This file holds ionisation energy and electron affinity for 11 films with (10-11) faces. The values come from r2SCAN calculations run in the unnamed code.

```
crystal	crystal structure	film	ionisation energy (eV)	electron affinity (eV)
GeO2(10-11)	P3_121	13.8 Å	7.88	6.8
Ca2SF2(10-11)	P-3m1	9.0 Å	2.37	0.9
Zr2Ge4SO11(10-11)	–	12 Å, S at the surface	6.71	3.8
ZnGeO3(10-11)	R-3	16.5 Å	7.32	4.9
TiNiO3(10-11)	R-3	8.4 Å	6.14	4.6
LiNbO3(10-11)	–	9 Å, O at the surface	7.61	3.5
CaMg2Sb2(10-11)	P-3m1	17.7 Å	5.16	4.0
Li2Nb2SeO5(10-11)	–	9 Å, Se at the surface	6.95	4.5
SnSb2Te2S2(10-11)	R-3m	10.6 Å	4.44	4.4
TiO2(10-11)	P3_121	3.9 Å	7.79	4.7
CaSnO3(10-11)	R-3	4.5 Å	4.83	1.8
```

Crystals with a larger electron affinity mostly have a higher ionisation energy as well. There are exceptions. The trend does not hold for TiNiO3(10-11) and LiNbO3(10-11). Electron affinity: 4.6 eV for TiNiO3(10-11), 3.5 eV for LiNbO3(10-11). Ionisation energy: 6.14 eV for TiNiO3(10-11), 7.61 eV for LiNbO3(10-11). So TiNiO3(10-11) has the larger electron affinity, but its ionisation energy is lower.